# Table of volume per atom and density: crystals of three elements

The table below lists the volume per atom and density of 16 crystals of three elements, calculated at the r2SCAN level with the unnamed plane-wave code. Unlike the other columns, the mean atomic mass is fixed by the formula and not calculated.

| crystal | structure | volume per atom (Å³) | density (g/cm³) | mean atomic mass (u) |
|---|---|---|---|---|
| Ga2AsP | R3m | 21.47 | 4.745 | 61.34 |
| TmInCu2 | Heusler | 17.66 | 9.655 | 102.71 |
| Ta2Al5Ag | P4/mmm | 16.25 | 7.725 | 75.58 |
| Sr2PdO3 | Immm | 15.07 | 6.053 | 54.94 |
| FeNiPd2 | P4/mmm | 13.27 | 10.239 | 81.84 |
| GeSnN2 | R-3m | 12.94 | 7.035 | 54.84 |
| Zn2NiPd | Pmmm | 12.77 | 9.621 | 73.97 |
| TiTaN2 | Cm | 12.56 | 8.486 | 64.21 |
| LaTa3O9 | Pnma | 12.20 | 8.644 | 63.52 |
| Ti2SiC | Pmc2_1 | 11.81 | 4.773 | 33.96 |
| Nb2CN | Imm2 | 11.18 | 7.867 | 52.96 |
| Zn2PN3 | Cmc2_1 | 10.44 | 5.400 | 33.96 |
| LaB3C3 | R3m | 10.04 | 4.899 | 29.62 |
| Ta5V3N8 | Amm2 | 9.89 | 12.276 | 73.10 |
| Ti4CN3 | Pm-3m | 9.62 | 5.295 | 30.69 |
| B4PN3 | P-43m | 7.33 | 3.290 | 14.53 |

The highest density belongs to Ta5V3N8 (12.276 g/cm³) and the lowest to B4PN3 (3.290 g/cm³). Crystals whose mean atomic mass is higher mostly show a higher density as well. Ga2AsP and Zn2PN3 are an exception: the mean atomic mass of Ga2AsP is higher (61.34 u against 33.96 u), but its density of 4.745 g/cm³ is lower than that of Zn2PN3 (5.400 g/cm³). Ga2AsP has heavier atoms than Zn2PN3 yet the lower density. This is due to its larger volume per atom, 21.47 Å³ as opposed to 10.44 Å³. Ta2Al5Ag and LaTa3O9 should be flagged as well. In spite of the higher mean atomic mass of Ta2Al5Ag (75.58 u, compared with 63.52 u for LaTa3O9), the density of Ta2Al5Ag is lower, at 7.725 g/cm³ against 8.644 g/cm³. Volume per atom accounts for the difference. At 16.25 Å³, the atoms of Ta2Al5Ag take up more room than those of LaTa3O9 at 12.20 Å³, so Ta2Al5Ag is less dense even with its heavier atoms. Averaged over the 3 crystals that contain phosphorus, the density is 4.478 g/cm³. For the others the mean is 7.890 g/cm³.